Here we look at 10 crystals of space group Pm that contain antimony. For each one, AM05 calculations in SIESTA gave the formation energy, volume per atom and lattice parameter b shown in the table. Not all of these crystals may be possible to make, and calculations of this kind cannot decide that. Some exist only on paper.

| crystal | formation energy (eV/atom) | volume per atom (Å³) | b (Å) |
|---|---|---|---|
| In4Sb2AsP | −0.1266 | 31.31 | 4.4565 |
| NaScBi2Sb2 | −0.3459 | 26.97 | 4.3081 |
| Al5Ga3Sb4As4 | −0.2108 | 26.39 | 4.2094 |
| Al3GaSb2As2 | −0.2213 | 26.36 | 4.2083 |
| AlGa7Sb4As4 | −0.2183 | 26.24 | 4.2026 |
| Al2GaIn5Sb2P6 | −0.1842 | 26.02 | 4.1687 |
| AlGa2InSbP3 | −0.2428 | 23.96 | 4.0558 |
| Al2Ga5InSb2P6 | −0.2593 | 23.30 | 4.0301 |
| Ga4SbAsP2 | −0.2652 | 23.18 | 4.0243 |
| Al2Ni4BiSb | −0.1798 | 14.69 | 3.9470 |

Sorted by volume per atom, the crystals stand in exactly the same order as sorted by lattice parameter b. The lattice parameter b ranges from 3.9470 Å for Al2Ni4BiSb up to 4.4565 Å for In4Sb2AsP. Take the 7 crystals that contain aluminium. Their mean lattice parameter b is 4.1174 Å, against 4.2630 Å for the others.